Calculated volume per atom and transverse speed of sound for crystals that contain magnesium

All 17 crystals that contain magnesium in the table were run through SIESTA with WC to obtain their volume per atom and transverse speed of sound.

<table>
<tr><th>crystal</th><th>structure</th><th>volume per atom (Å³)</th><th>transverse speed of sound (km/s)</th></tr>
<tr><td>Mg3BN3</td><td>P4/mmm</td><td>10.902</td><td>4.40</td></tr>
<tr><td>MgZrN2</td><td>R-3m</td><td>11.471</td><td>5.06</td></tr>
<tr><td>MgZnO2</td><td>P-4m2</td><td>12.000</td><td>2.95</td></tr>
<tr><td>MgPbN2</td><td>R-3m</td><td>12.774</td><td>3.38</td></tr>
<tr><td>MgCdO2</td><td>P-4m2</td><td>14.144</td><td>2.30</td></tr>
<tr><td>MgPd</td><td>P4/mmm</td><td>15.690</td><td>2.29</td></tr>
<tr><td>MgAl3</td><td>Cmmm</td><td>17.691</td><td>3.77</td></tr>
<tr><td>MgNi2Te3</td><td>P6_322</td><td>20.574</td><td>1.96</td></tr>
<tr><td>Mg2Si</td><td>antifluorite</td><td>21.531</td><td>4.95</td></tr>
<tr><td>Mg2Ge</td><td>antifluorite</td><td>21.757</td><td>3.85</td></tr>
<tr><td>Mg3SnSe4</td><td>Pm-3m</td><td>22.695</td><td>2.83</td></tr>
<tr><td>MgS</td><td>wurtzite</td><td>23.067</td><td>2.84</td></tr>
<tr><td>MgZn2CdSe4</td><td>P-42m</td><td>25.350</td><td>2.03</td></tr>
<tr><td>MgHgSe2</td><td>P3m1</td><td>28.311</td><td>1.47</td></tr>
<tr><td>MgHgSn2As4</td><td>I-4</td><td>28.483</td><td>1.92</td></tr>
<tr><td>CaMg2Bi2</td><td>P-3m1</td><td>29.935</td><td>2.09</td></tr>
<tr><td>MgHgPb2As4</td><td>I-4</td><td>30.072</td><td>1.58</td></tr>
</table>

MgHgPb2As4 has the largest volume per atom of the set, 30.072 Å³, while the smallest volume per atom is that of Mg3BN3, 10.902 Å³. On the whole, transverse speed of sound and volume per atom move in opposite directions. Where the transverse speed of sound is higher, the volume per atom is mostly smaller. An exception is Mg2Si against MgZnO2. Its transverse speed of sound is higher (4.95 km/s against 2.95 km/s), yet its volume per atom is larger (21.531 Å³ against 12.000 Å³).